# Calculated density of states near the Fermi level and maximum atomic spin moment of crystals that contain iron

For this exercise, 11 crystals that contain iron were calculated with BLYP in VASP, and the table gives their density of states near the Fermi level and maximum atomic spin moment. A relaxation with PBEsol preceded these calculations and provided the crystal structures.

\begin{tabular}{lrrr}
\hline
crystal & structure & DOS within 0.2 eV of the Fermi level (states/eV per atom) & max. spin moment of an atom (μB) \\
\hline
Ti3Fe5 & Im-3m & 0.63 & 2.379 \\
FeNi & P4/mmm & 0.64 & 2.497 \\
Fe3Sn & P6\_3/mmc & 0.66 & 2.178 \\
Fe3Cu3Sb2 & P-4m2 & 0.77 & 2.380 \\
FeB & Pnma & 0.81 & 1.184 \\
Fe2B & I4/mcm & 0.82 & 1.733 \\
Fe2C & Pnnm & 0.82 & 1.554 \\
FeGe & P2\_13 & 0.87 & 1.106 \\
Fe2Si & P6\_3/mmc & 0.98 & 2.049 \\
Fe2Pb & P6\_3/mmc & 0.99 & 2.570 \\
MnFeNi5Ir & Pmm2 & 1.09 & 2.973 \\
\hline
\end{tabular}

Of the crystals in the table, MnFeNi5Ir has the largest maximum atomic spin moment, 2.973 μB, and FeGe the smallest, 1.106 μB. For this set, the density of states near the Fermi level and the maximum atomic spin moment appear to be unrelated.